### Table of elastic constant C12 and lattice parameter a: crystals of space group Im-3

Here are the elastic constant C12 and lattice parameter a of 6 crystals of space group Im-3. None of these values is taken from experiment: each comes from my own MACE-MPA-0 calculation in MACE 0.3.16.

| crystal | C12 (GPa) | a (Å) |
|---|---|---|
| NbAl12 | 62 | 7.6028 |
| Hf4Cd3SnO12 | 109 | 8.0622 |
| Zr4Zn3SnO12 | 111 | 7.9489 |
| Hf4Zn3SnO12 | 112 | 7.8666 |
| Hf4Hg3SnO12 | 112 | 8.1184 |
| CaCu3Os4O12 | 151 | 7.5380 |

Among these crystals, the elastic constant C12 of CaCu3Os4O12 is highest, at 151 GPa, while that of NbAl12 is lowest, at 62 GPa. I looked for a connection between the lattice parameter a and the elastic constant C12 but see none that is clear.